# A look at the lattice parameter a and band gap of crystals of space group P6_3/mmc

The table below lists the lattice parameter a and band gap of 11 crystals of space group P6_3/mmc. I calculated all values with MS-PBEl in VASP.

| crystal | a (Å) | band gap (eV) |
|---|---|---|
| TiN | 3.516 | 0.0 |
| NbS | 4.163 | 0.0 |
| Ge | 4.019 | 0.0 |
| Ti2AlC | 3.070 | 0.0 |
| Ti2GeC | 3.084 | 0.0 |
| CsYO2 | 3.584 | 1.5 |
| AlAgO2 | 2.903 | 1.6 |
| YAgO2 | 3.538 | 2.7 |
| YAuO2 | 3.595 | 2.8 |
| YCuO2 | 3.559 | 2.8 |
| LiYO2 | 3.490 | 3.8 |

I looked for a link between the band gap and the lattice parameter a in these crystals and did not find a clear one. Splitting the table in two, I get a mean lattice parameter a of 3.223 Å for the 3 crystals that contain titanium and of 3.606 Å for the rest. Of all the crystals in the table, NbS has the largest lattice parameter a, 4.163 Å. The smallest lattice parameter a, 2.903 Å, belongs to AlAgO2. Consider YCuO2 3.559 Å, YAgO2 3.538 Å, YAuO2 3.595 Å. Each step swaps one element for the next one down its group, yet the lattice parameter a does not move the same way at every step.